Minimum direct gap, electron affinity and ionisation energy in a set of films with (0001) faces

The table below lists the minimum direct gap, electron affinity and ionisation energy of 10 films with (0001) faces, all calculated with HSE06@PBE in GPAW. We did not relax the structures in this step. They had already been relaxed with r2SCAN.

| crystal | crystal structure | film | minimum direct gap (eV) | electron affinity (eV) | ionisation energy (eV) |
|---|---|---|---|---|---|
| C(0001) | P6_3/mmc | 6.2 Å, H-capped | 3.358 | 0.7 | 4.1 |
| MgSiO3(0001) | R-3 | 18.3 Å | 5.548 | 0.9 | 6.3 |
| LaCl3(0001) | P6_3/m | 6.6 Å | 6.458 | 1.4 | 7.8 |
| Na3Sb(0001) | P6_3/mmc | 9.5 Å | 1.110 | 2.0 | 3.1 |
| BeF2(0001) | P3_121 | 8.8 Å | 9.454 | 2.1 | 11.5 |
| SiGe(0001) | P-6m2 | 19.3 Å, H-capped | 1.250 | 3.5 | 4.6 |
| Si3As3N(0001) | P6_3/m | 9.6 Å | 1.922 | 3.9 | 5.6 |
| In2O3(0001) | R-3c | 12.1 Å | 2.681 | 4.7 | 7.3 |
| SnO2(0001) | P3_221 | 14.6 Å | 3.263 | 5.5 | 8.7 |
| GeO2(0001) | P3_221 | 5.7 Å | 3.999 | 5.5 | 9.5 |

The minimum direct gap ranges from 1.110 eV for Na3Sb(0001) up to 9.454 eV for BeF2(0001). In general, the minimum direct gap and the ionisation energy go up together, although not in every case. MgSiO3(0001) and SnO2(0001) depart from this pattern. The minimum direct gap is larger for MgSiO3(0001) (5.548 eV) than for SnO2(0001) (3.263 eV), yet the ionisation energy of MgSiO3(0001), at 6.3 eV, is lower than the 8.7 eV found for SnO2(0001).